The table lists maximum gap near the Fermi level, distance to the site's neighbours and change in volume per atom for 14 point defects in crystals that contain sulfur, calculated with PBEsol in GPAW.

```
crystal    crystal structure                                           defect  max. gap near the Fermi level (eV)  mean distance to neighbours (Å)  change in volume (%)
BaS                   I4/mmm  12.5% Sb, +1% biaxial strain in the (001) plane                               0.977                           3.3196                 1.732
AlGaIn2S6                 R3                       Pb-doped, cell of 30 atoms                               0.262                           2.7657                 1.447
BaZrS3                  Pnma                                         4.17% Cl                               0.926                           2.6706                 0.039
Cd4Se3S                   Pm                                         8.33% As                               0.457                           2.5722                -0.196
LiAlS2                  P3m1                       Cd-doped, cell of 36 atoms                               1.630                           2.5484                 1.226
Te4S5                     P1                                         6.25% Sb                               0.567                           2.5184                -1.108
Zn4SeS3                   Pm                                         8.33% Cl                               1.661                           2.5353                 2.298
BaNa4S2I2             P4/mmm                                           25% Te                               2.113                           3.6195                -0.835
Ge3TeSeS                P3m1                       Bi-doped, cell of 24 atoms                               0.216                           2.7743                 2.519
CuBS2                  I-42d  25% Si, +0.5% biaxial strain in the (001) plane                               1.554                           2.1892                 5.026
TaCu3S4                P-43m                        P-doped, cell of 32 atoms                               1.711                           2.3269                 0.257
ZnS              zinc blende                                         6.25% Br                               1.946                           2.6300                 3.155
Li2S            antifluorite                                         7.69% Cl                               3.215                           2.6200                 0.518
AlAgS2                  P3m1                                          12.5% P                               0.976                           2.4753                 0.384
```

Of all entries, Li2S with 7.69% Cl reaches the largest maximum gap near the Fermi level, 3.215 eV, while Bi-doped Ge3TeSeS has the smallest maximum gap near the Fermi level, 0.216 eV. No pattern connecting distance to the site's neighbours and maximum gap near the Fermi level emerges from this table.